Mean nearest-neighbour distance and surface energy of films with (001) faces

Calculated values of the mean nearest-neighbour distance and surface energy for 10 films with (001) faces are collected in the table. The calculations used PET-OMat-S in UPET 0.3.1.

| crystal | crystal structure | film | mean nearest-neighbour distance (Å) | surface energy (J/m²) |
|---|---|---|---|---|
| CsI(001) | rock salt | 11.7 Å | 3.90 | 0.061 |
| AgCl(001) | rock salt | 8.4 Å | 2.78 | 0.122 |
| AuSn4(001) | Ccce | 6.6 Å | 2.74 | 0.391 |
| Al2Ga(001) | I4/mmm | 5.9 Å | 2.91 | 0.843 |
| AlAg(001) | I4_1/amd | 8.4 Å | 2.86 | 0.915 |
| Ti2C(001) | Fd-3m | 6.5 Å | 2.08 | 1.796 |
| CoCu(001) | Pmmn | 20.1 Å | 2.45 | 1.804 |
| IrSi(001) | Pnma | 6.3 Å | 2.37 | 1.924 |
| WMo(001) | Imma | 4.4 Å | 2.57 | 2.839 |
| W5Mo2(001) | C2/m | 10.5 Å | 2.63 | 3.230 |

For the mean nearest-neighbour distance, the extremes are CsI(001) at 3.90 Å and Ti2C(001) at 2.08 Å. On the whole, the surface energy is lower where the mean nearest-neighbour distance is larger. Compare W5Mo2(001) with Ti2C(001). The mean nearest-neighbour distance of W5Mo2(001) is larger (2.63 Å against 2.08 Å), while its surface energy is higher (3.230 J/m² against 1.796 J/m²). Another case to look at is Al2Ga(001) compared with AgCl(001). Although Al2Ga(001) has the larger mean nearest-neighbour distance of the two, at 2.91 Å against 2.78 Å, its surface energy is higher: 0.843 J/m² for Al2Ga(001), 0.122 J/m² for AgCl(001).